Calculated formation energy and elastic constant C11 for a set of crystals of space group P4/nmm

The table below lists the formation energy and elastic constant C11 of 17 crystals of space group P4/nmm. All values were calculated with PET-OMat-S in UPET.

| crystal | formation energy (eV/atom) | C11 (GPa) |
|---|---|---|
| NaTiAs | -0.5973 | 68 |
| HfBrCl | -0.7582 | 153 |
| Nb2Cu3 | 0.0658 | 211 |
| TiVSi | -0.4042 | 189 |
| LaMgBN | -0.7150 | 140 |
| HfMnP | -1.0360 | 316 |
| ThAsTe | -1.1710 | 120 |
| YMnC | -0.2907 | 227 |
| NiMo | 0.0690 | 265 |
| YMnAl | -0.2137 | 106 |
| ThSbTe | -1.0493 | 110 |
| ThInTe | -0.8059 | 96 |
| LiMgSb | -0.5060 | 76 |
| ThAl2Au2 | -0.7284 | 175 |
| NaMgAs | -0.6308 | 72 |
| TiCuW | -0.1279 | 266 |
| MnAgAs | 0.0987 | 71 |

In the present set, the formation energy offers no clear indication of the elastic constant C11. The elastic constant C11 ranges from 68 GPa for NaTiAs to 316 GPa for HfMnP.

HfMnP and ThSbTe have nearly the same formation energy, -1.0360 eV/atom and -1.0493 eV/atom, yet their elastic constants C11 differ clearly, at 316 GPa and 110 GPa. A comparison of averages gives a mean elastic constant C11 of 83 GPa for the 4 crystals that contain arsenic, against 179 GPa for all other entries.